Calculated volume per atom, density and minimum optical phonon frequency of crystals of space group P-4m2

For 6 crystals of space group P-4m2 we compute the volume per atom, density and minimum optical phonon frequency with PBE+D4 in VASP. The table gives the values.

| crystal | volume per atom (Å³) | density (g/cm³) | min. optical phonon at Γ (cm⁻¹) |
|---|---|---|---|
| B2SbAs | 15.6 | 5.8 | 153.9 |
| GaInN2 | 13.4 | 6.6 | 144.0 |
| InBP2 | 17.5 | 4.4 | 105.7 |
| Zn2TeSe | 25.4 | 5.5 | 52.2 |
| InAlSb2 | 31.8 | 5.0 | 44.5 |
| Cd2TeSe | 31.5 | 5.7 | 33.5 |

The minimum optical phonon frequency and the volume per atom tend to run in opposite directions: where the minimum optical phonon frequency is higher, the volume per atom is usually smaller. A case that does not fit is the comparison of B2SbAs (minimum optical phonon frequency 153.9 cm⁻¹, volume per atom 15.6 Å³) with GaInN2 (minimum optical phonon frequency 144.0 cm⁻¹, volume per atom 13.4 Å³), where the higher minimum optical phonon frequency is accompanied by a larger volume per atom. The minimum optical phonon frequency spans from 33.5 cm⁻¹ for Cd2TeSe to 153.9 cm⁻¹ for B2SbAs.